In this exercise we look at 9 films that contain nitrogen. Their density of states near the Fermi level and work function were calculated with HSE06, using the unnamed plane-wave code, and are listed in the table. The crystal structures were relaxed beforehand with r2SCAN, a different method from the one used for these values.

```
crystal        crystal structure    film  DOS within 0.2 eV of the Fermi level (states/eV per atom)  work function (eV)
V8N(100)                P4_2/mnm  17.2 Å                                                        0.7                4.84
MgSc2N(10-10)           P6_3/mmc  11.1 Å                                                        0.6                3.01
Cr2N(10-10)                P-31m  12.3 Å                                                        0.5                4.32
Ti2N(110)                 rutile  13.9 Å                                                        0.4                3.57
Ba6NO3F2(010)               C2/m   5.9 Å                                                        0.3                2.13
TaMoN(110)                P4/nmm  10.8 Å                                                        0.3                3.75
Y4TaN5(110)                   I4  21.1 Å                                                        0.3                2.61
HfTi4N4(001)                I4/m   6.3 Å                                                        0.2                2.46
Y4HfN5(110)                 I4/m  10.7 Å                                                        0.2                1.78
```

In most cases, a crystal with a larger work function also has a higher density of states near the Fermi level. The tendency does not hold for TaMoN(110) and MgSc2N(10-10): TaMoN(110) has the larger work function, 3.75 eV against 3.01 eV, but a lower density of states near the Fermi level, 0.3 states/eV per atom against 0.6 states/eV per atom.